We calculate the density, formation energy and mean nearest-neighbour distance of 9 crystals that contain niobium with PBEsol, running VASP, and collect the results in this table. The formula alone fixes the mean atomic mass, so this column is not a calculated result.

| crystal | structure | density (g/cm³) | mean atomic mass (u) | formation energy (eV/atom) | mean nearest-neighbour distance (Å) |
|---|---|---|---|---|---|
| TiNbN2 | P321 | 6.516 | 42.20 | -1.4835 | 2.0415 |
| NbCrS4 | Cmmm | 4.133 | 45.52 | -0.7436 | 2.3262 |
| Ba3SrNb2O9 | P6_3/mmc | 5.592 | 55.29 | -2.9969 | 2.1524 |
| Nb2AgBiO6 | Pmm2 | 7.982 | 59.87 | -1.9075 | 2.0449 |
| ErNbS4 | I-4m2 | 4.744 | 64.73 | -0.9226 | 2.4484 |
| TaNb3P4 | C2/m | 7.612 | 72.95 | -0.6546 | 2.4574 |
| NbW2CN2 | Amm2 | 13.421 | 83.44 | -0.5598 | 2.1849 |
| Ta3Nb2VAsP5 | Cm | 9.098 | 84.12 | -0.9542 | 2.4717 |
| Nb3Cu | Cu3Au type | 8.836 | 85.57 | 0.1440 | 2.8332 |

A higher mean atomic mass generally goes with a larger mean nearest-neighbour distance in this table. The tendency does not hold for Nb2AgBiO6 and NbCrS4. Although Nb2AgBiO6 has a higher mean atomic mass (59.87 u, against 45.52 u for NbCrS4), its mean nearest-neighbour distance of 2.0449 Å is smaller than the 2.3262 Å of NbCrS4. The table's largest mean nearest-neighbour distance belongs to Nb3Cu (2.8332 Å), its smallest to TiNbN2 (2.0415 Å).